Selected films that contain germanium: calculated work function and density of states near the Fermi level

Values of work function and density of states near the Fermi level are given for 15 films that contain germanium. They were obtained from rSCAN calculations run in GPAW. Crystal structures were relaxed beforehand with PBE.

| crystal | crystal structure | film | work function (eV) | DOS within 0.2 eV of the Fermi level (states/eV per atom) |
|---|---|---|---|---|
| SrLaGe4(11-20) | – | 8 Å, La at the surface | 4.0 | 0.496 |
| Li2CuGe(110) | F-43m | 8.5 Å | 4.1 | 0.373 |
| ZrNiGe2(100) | Pmn2_1 | 7.9 Å | 4.2 | 0.494 |
| LiAg2Ge(110) | Heusler | 11.4 Å | 4.4 | 0.213 |
| WSiGe(110) | – | 9 Å, Ge at the surface | 4.5 | 0.547 |
| TaGe2(0001) | P6_222 | 13.6 Å | 4.5 | 0.588 |
| W2Si2GeSn(110) | – | 9 Å, Sn at the surface | 4.6 | 0.656 |
| TiVGe4(110) | F222 | 4.3 Å | 4.6 | 0.415 |
| RhGe(001) | – | 10 Å, Ge at the surface | 4.7 | 0.534 |
| PtGe2(010) | Pnnm | 6.3 Å | 4.8 | 0.470 |
| NiPdSiGe(100) | Pmn2_1 | 3.5 Å | 4.8 | 0.472 |
| Rh3Ge2Sb(001) | – | 10 Å, Sb at the surface | 4.8 | 0.481 |
| PtGe(100) | Pnma | 8.7 Å | 5.0 | 0.412 |
| Pt2W5Si5Ge3(110) | – | 12 Å, Pt at the surface | 5.0 | 0.498 |
| Pt2SiGe(010) | P2_1/m | 3.7 Å | 5.1 | 0.559 |

The density of states near the Fermi level ranges from 0.213 states/eV per atom for LiAg2Ge(110) to 0.656 states/eV per atom for W2Si2GeSn(110). The data show no systematic dependence of work function on density of states near the Fermi level. SrLaGe4(11-20) (density of states near the Fermi level 0.496 states/eV per atom) and Pt2W5Si5Ge3(110) (density of states near the Fermi level 0.498 states/eV per atom) are nearly equal in density of states near the Fermi level but not in work function, which is 4.0 eV for SrLaGe4(11-20) and 5.0 eV for Pt2W5Si5Ge3(110).